The maximum gap near the Fermi level and outward shift of the neighbours of 9 point defects in crystals that contain bismuth are tabulated below. I obtained them from calculations with PBE+D3(BJ), carried out in VASP.

<table>
<tr><th>crystal</th><th>crystal structure</th><th>defect</th><th>max. gap near the Fermi level (eV)</th><th>mean outward shift of neighbours (Å)</th></tr>
<tr><td>ScBi2SbTe6</td><td>R3m</td><td>Te vacancy (site 2 of 6), cell of 29 atoms</td><td>0.21</td><td>-0.153</td></tr>
<tr><td>BiSb3Te6</td><td>R3m</td><td>Sb vacancy (site 2 of 3), cell of 29 atoms</td><td>0.33</td><td>-0.063</td></tr>
<tr><td>PbBi4Te7</td><td>P-3m1</td><td>Pb-on-Te antisite (site 4 of 4), cell of 36 atoms</td><td>0.24</td><td>0.001</td></tr>
<tr><td>BiSbTe3</td><td>Pmc2_1</td><td>Te-on-Bi antisite (site 1 of 2), cell of 40 atoms</td><td>0.30</td><td>-0.016</td></tr>
<tr><td>BiSb3Te4Se2</td><td>Pm</td><td>Sb vacancy (site 2 of 3), cell of 29 atoms</td><td>0.29</td><td>-0.036</td></tr>
<tr><td>Bi2Sb2Te3Se3</td><td>R3m</td><td>Se vacancy (site 2 of 3), cell of 29 atoms</td><td>0.27</td><td>-0.138</td></tr>
<tr><td>BiSbTeSe2</td><td>R3m</td><td>Te vacancy, cell of 34 atoms</td><td>0.41</td><td>-0.136</td></tr>
<tr><td>BiSbTe2</td><td>P3m1</td><td>Bi vacancy (site 2 of 3), cell of 35 atoms</td><td>0.22</td><td>-0.034</td></tr>
<tr><td>BiSBr</td><td>Pnma</td><td>S-on-Br antisite, cell of 24 atoms</td><td>1.38</td><td>-0.085</td></tr>
</table>

The Pb-on-Te antisite in PbBi4Te7 has the largest outward shift of the neighbours in the table, at 0.001 Å, and the Te vacancy in ScBi2SbTe6 the smallest outward shift of the neighbours, at -0.153 Å. Within this table, the maximum gap near the Fermi level does not follow the outward shift of the neighbours in either direction.